The table lists the density, minimum direct gap, mean nearest-neighbour distance and formation energy of 17 crystals that contain nitrogen, as calculated at the r2SCAN level with VASP.

```json
[
  {"crystal": "Sc3AlGaN5 (I4mm)", "density (g/cm³)": 4.74, "minimum direct gap (eV)": 0.748, "mean nearest-neighbour distance (Å)": 2.127, "formation energy (eV/atom)": -1.55},
  {"crystal": "Sn3N4 (P31c)", "density (g/cm³)": 5.77, "minimum direct gap (eV)": 0.732, "mean nearest-neighbour distance (Å)": 2.031, "formation energy (eV/atom)": 0.18},
  {"crystal": "Si5SnN8 (Pm)", "density (g/cm³)": 3.90, "minimum direct gap (eV)": 3.725, "mean nearest-neighbour distance (Å)": 1.748, "formation energy (eV/atom)": -0.98},
  {"crystal": "NaNbN2 (R-3m)", "density (g/cm³)": 5.03, "minimum direct gap (eV)": 1.592, "mean nearest-neighbour distance (Å)": 2.204, "formation energy (eV/atom)": -1.04},
  {"crystal": "ScAl2InN4 (P2/m)", "density (g/cm³)": 5.52, "minimum direct gap (eV)": 2.337, "mean nearest-neighbour distance (Å)": 2.112, "formation energy (eV/atom)": -1.16},
  {"crystal": "GaIn2N3 (P-3m1)", "density (g/cm³)": 8.16, "minimum direct gap (eV)": 1.065, "mean nearest-neighbour distance (Å)": 2.240, "formation energy (eV/atom)": 0.02},
  {"crystal": "YScInN3 (Imm2)", "density (g/cm³)": 6.21, "minimum direct gap (eV)": 1.985, "mean nearest-neighbour distance (Å)": 2.303, "formation energy (eV/atom)": -1.35},
  {"crystal": "Li4BrN (R-3m)", "density (g/cm³)": 2.50, "minimum direct gap (eV)": 2.509, "mean nearest-neighbour distance (Å)": 2.103, "formation energy (eV/atom)": -0.96},
  {"crystal": "ScAl2CNO (R-3m)", "density (g/cm³)": 3.50, "minimum direct gap (eV)": 0.949, "mean nearest-neighbour distance (Å)": 1.968, "formation energy (eV/atom)": -1.86},
  {"crystal": "Sc2GaInN4 (P-42m)", "density (g/cm³)": 4.90, "minimum direct gap (eV)": 2.317, "mean nearest-neighbour distance (Å)": 2.040, "formation energy (eV/atom)": -1.08},
  {"crystal": "LaN (rock salt)", "density (g/cm³)": 6.82, "minimum direct gap (eV)": 0.225, "mean nearest-neighbour distance (Å)": 2.650, "formation energy (eV/atom)": -1.59},
  {"crystal": "ZrRuN2 (C2/m)", "density (g/cm³)": 8.58, "minimum direct gap (eV)": 0.756, "mean nearest-neighbour distance (Å)": 2.159, "formation energy (eV/atom)": -0.97},
  {"crystal": "YAlN2 (P4/nmm)", "density (g/cm³)": 4.98, "minimum direct gap (eV)": 0.775, "mean nearest-neighbour distance (Å)": 1.985, "formation energy (eV/atom)": -1.48},
  {"crystal": "Mg2HgC3N6 (C2/m)", "density (g/cm³)": 4.31, "minimum direct gap (eV)": 2.113, "mean nearest-neighbour distance (Å)": 1.490, "formation energy (eV/atom)": -0.39},
  {"crystal": "Y2AlInN4 (P-4m2)", "density (g/cm³)": 5.22, "minimum direct gap (eV)": 1.270, "mean nearest-neighbour distance (Å)": 2.122, "formation energy (eV/atom)": -1.17},
  {"crystal": "NaN3 (C2/m)", "density (g/cm³)": 1.96, "minimum direct gap (eV)": 4.902, "mean nearest-neighbour distance (Å)": 1.493, "formation energy (eV/atom)": -0.18},
  {"crystal": "Sc3GaN4 (P-6m2)", "density (g/cm³)": 4.19, "minimum direct gap (eV)": 1.758, "mean nearest-neighbour distance (Å)": 2.111, "formation energy (eV/atom)": -1.62}
]
```

Of all entries, LaN has the largest mean nearest-neighbour distance and Mg2HgC3N6 the smallest, with 2.650 Å and 1.490 Å respectively. The density and the mean nearest-neighbour distance are found to rise together in most cases. Not every pair fits. For Sn3N4 the density is 5.77 g/cm³ and the mean nearest-neighbour distance is 2.031 Å. For Sc3AlGaN5 they are 4.74 g/cm³ and 2.127 Å. The mean nearest-neighbour distance of Sn3N4 is smaller, although its density is higher. A further exception is observed for YAlN2 and Sc3GaN4: the density of YAlN2 is higher (4.98 g/cm³ against 4.19 g/cm³), but its mean nearest-neighbour distance is smaller than that of Sc3GaN4 (1.985 Å against 2.111 Å).